## Calculated formation energy, density of states near the Fermi level and electron–phonon coupling constant of crystals of space group Pmmn

Here we report calculated formation energy, density of states near the Fermi level and electron–phonon coupling constant for 11 crystals of space group Pmmn. All values come from PBEsol calculations run in the unnamed plane-wave code.

| crystal | formation energy (eV/atom) | DOS within 0.2 eV of the Fermi level (states/eV per atom) | electron–phonon coupling λ |
|---|---|---|---|
| CuPt | -0.084 | 0.8 | 0.275 |
| Zr2CN | -1.480 | 0.2 | 0.377 |
| AlCu | -0.158 | 0.2 | 0.237 |
| AgAu | -0.042 | 0.3 | 0.194 |
| CuAg | 0.125 | 0.3 | 0.198 |
| CuIr | 0.125 | 1.0 | 0.383 |
| OsB2 | -0.234 | 0.2 | 0.465 |
| AgPd | -0.026 | 0.6 | 0.158 |
| Ti2CN | -1.462 | 0.3 | 0.384 |
| RuB2 | -0.321 | 0.2 | 0.397 |
| CuRh | 0.077 | 1.3 | 0.406 |

On the whole, the density of states near the Fermi level rises with the formation energy. AlCu and Ti2CN run against this pattern. AlCu has the higher formation energy (-0.158 eV/atom vs. -1.462 eV/atom), and still its density of states near the Fermi level, 0.2 states/eV per atom, is lower than the 0.3 states/eV per atom found for Ti2CN. Averaged over the 5 crystals that contain copper, the formation energy is 0.017 eV/atom. For the remaining crystals it is -0.594 eV/atom.